# Results for crystals of space group Fm-3m: band gap, density and mean nearest-neighbour distance

This table gives the band gap, density and mean nearest-neighbour distance for 8 crystals of space group Fm-3m. The values come from calculations with vdW-DF-cx, done in SIESTA 5.4.2. The mean atomic mass is not a result of the calculations. It follows from the formula.

```
crystal    mean atomic mass (u)  band gap (eV)  density (g/cm³)  mean nearest-neighbour distance (Å)
Rb2TeBr6                   86.4          1.734            4.155                                2.975
K2AgPdF6                   40.6          0.000            4.238                                2.277
Rb2TeCl6                   56.8          2.364            3.164                                2.810
Cu6PdPt                    85.3          0.000           11.442                                2.597
K3LaBr6                    73.6          3.927            2.881                                3.179
AgW3                      164.8          0.000           16.953                                2.758
Rb2TeI6                   117.8          0.866            4.537                                3.217
MgSc6CdC2                  43.0          0.000            3.793                                2.464
```

In most cases, a larger band gap goes with a larger mean nearest-neighbour distance. Compare Rb2TeCl6 with Rb2TeI6. The band gap is larger for Rb2TeCl6 (2.364 eV) than for Rb2TeI6 (0.866 eV). Still, the mean nearest-neighbour distance of Rb2TeCl6 is smaller, at 2.810 Å against 3.217 Å. Consider Rb2TeCl6 2.364 eV, Rb2TeBr6 1.734 eV, Rb2TeI6 0.866 eV. Only one element changes, going down its group. The band gap drops each time.